### Volume per atom and density computed for crystals that contain tellurium

12 crystals that contain tellurium were calculated with PBEsol+D4 in the unnamed plane-wave code. The table gives their volume per atom and density. The mean atomic mass is derived from the composition alone, not from the calculations.

```
crystal	structure	volume per atom (Å³)	density (g/cm³)	mean atomic mass (u)
SnTe	rock salt	30.2	6.76	123.16
CdTe	zinc blende	33.4	5.97	120.00
BeTe	zinc blende	21.6	5.26	68.31
HgTe	zinc blende	33.7	8.08	164.09
HgTe	I-4m2	25.9	10.54	164.09
Bi2TeSe2	R-3m	28.8	8.12	140.70
MgTe	wurtzite	32.7	3.85	75.95
LaTe	rock salt	32.0	6.91	133.25
PbTe	CsCl type	29.1	9.55	167.40
PbTe	rock salt	32.6	8.52	167.40
PdTe2	CdI2 type	23.2	8.61	120.54
InTe	rock salt	28.6	7.05	121.21
```

The density ranges from 3.85 g/cm³ for MgTe to 10.54 g/cm³ for HgTe (I-4m2). A higher mean atomic mass tends to go with a higher density in this set. Counterexample: HgTe (zinc blende), mean atomic mass 164.09 u, density 8.08 g/cm³, against PdTe2, mean atomic mass 120.54 u, density 8.61 g/cm³. The mean atomic mass is higher for HgTe (zinc blende), the density lower. HgTe (zinc blende) has the heavier atoms but is the less dense of the two. Its atoms take up more room: 33.7 Å³ per atom against 23.2 Å³ for PdTe2. Density is mean atomic mass over volume per atom, so the larger volume outweighs the extra mass.